Data for crystals of space group Cm: minimum direct gap and formation energy

I used Quantum ESPRESSO with PBE to calculate the minimum direct gap and formation energy of 11 crystals of space group Cm. The table collects the results. The mean atomic mass in the table is not a calculated result. It follows from the formula.

| crystal | minimum direct gap (eV) | mean atomic mass (u) | formation energy (eV/atom) |
|---|---|---|---|
| AlGa4As5 | 0.459 | 68.05 | -0.375 |
| Al2InSbAs2 | 0.583 | 73.40 | -0.304 |
| LaScTa2Se8 | 0.668 | 98.13 | -1.015 |
| Ga4B3P7 | 0.715 | 37.72 | -0.254 |
| Al3GaAs3P | 1.390 | 50.80 | -0.481 |
| Hg4B3SbO10 | 1.538 | 62.03 | -1.239 |
| Sc2Ga3BN6 | 2.147 | 32.83 | -0.752 |
| Mg2ScGa3O8 | 2.557 | 30.77 | -2.329 |
| LaY2ScO6 | 3.438 | 45.77 | -3.424 |
| La2LuYO6 | 4.126 | 63.77 | -3.434 |
| Sc2SiGeO7 | 4.499 | 27.51 | -2.839 |

The formation energy ranges from -3.434 eV/atom for La2LuYO6 to -0.254 eV/atom for Ga4B3P7. The formation energy and the minimum direct gap tend to move in opposite directions, with some exceptions. One deviation concerns Ga4B3P7 and AlGa4As5: with -0.254 eV/atom against -0.375 eV/atom, Ga4B3P7 has the higher formation energy, yet its minimum direct gap, 0.715 eV, is larger than the 0.459 eV of AlGa4As5. The 5 crystals that contain oxygen have a mean formation energy of -2.653 eV/atom, the others one of -0.530 eV/atom.